We calculated the mean nearest-neighbour distance and surface energy of 13 films with (100) faces that contain germanium. The method was PBE, and the program was the unnamed code. The results are in the table.

```
crystal,crystal structure,film,mean nearest-neighbour distance (Å),surface energy (J/m²)
Si2GeC(100),Pmn2_1,11.7 Å,2.016,0.4
SiGe2Pb(100),Pmn2_1,6.3 Å,2.506,0.5
PdPtGe2(100),Pmn2_1,5.5 Å,2.489,1.1
NiRuGe2(100),P2_1,9.5 Å,2.431,1.4
Cu2GeSe3(100),Imm2,8.1 Å,2.380,0.3
Si3GeC2(100),I-4m2,8.2 Å,1.961,1.1
Ni3IrSi2Ge2(100),I4mm,4.6 Å,2.367,1.0
Mo2SiGe(100),P2_1,9.9 Å,2.518,1.8
LuNi2Ge2(100),I4/mmm,8.1 Å,2.448,1.4
LaSiGe(100),I-4m2,6.4 Å,2.689,0.9
GePb2(100),I-4m2,9.3 Å,2.883,0.1
Li2GeO3(100),Cmc2_1,4.8 Å,1.803,0.6
NiGe(100),Pnma,10.8 Å,2.373,1.7
```

Of all the crystals, GePb2(100) reached the largest mean nearest-neighbour distance: 2.883 Å. Li2GeO3(100) had the smallest mean nearest-neighbour distance: 1.803 Å. No clear pattern connected mean nearest-neighbour distance with surface energy among these crystals. A similar mean nearest-neighbour distance did not mean a similar surface energy. Cu2GeSe3(100) and Ni3IrSi2Ge2(100) had mean nearest-neighbour distance values of 2.380 Å and 2.367 Å, but surface energy values of 0.3 J/m² and 1.0 J/m².